Density of states near the Fermi level and maximum atomic spin moment of crystals that contain iron: calculated values

Using VASP and BLYP, we determined the density of states near the Fermi level and maximum atomic spin moment of 8 crystals that contain iron. The table summarizes these results. Prior to these calculations, the structures were relaxed with PBE.

```
crystal     structure  DOS within 0.2 eV of the Fermi level (states/eV per atom)  max. spin moment of an atom (μB)
AlFe        CsCl type                                                      1.121                              0.72
Fe2Co2Ni          R3m                                                      1.008                              2.49
Fe4Co3Ni        Im-3m                                                      1.119                              2.68
FeNi3            Pmmn                                                      0.904                              2.76
FeNi3          I4/mmm                                                      1.013                              2.77
FeNi3      Cu3Au type                                                      0.809                              2.84
FeNiPdPt         Pmmm                                                      0.956                              3.11
FeSnBi2O6          Cm                                                      0.178                              3.56
```

The maximum atomic spin moment tended to fall as the density of states near the Fermi level rose. The comparison of Fe4Co3Ni with Fe2Co2Ni ran counter to this: a density of states near the Fermi level of 1.119 states/eV per atom against 1.008 states/eV per atom came with a maximum atomic spin moment of 2.68 μB against 2.49 μB, so the maximum atomic spin moment of Fe4Co3Ni was larger.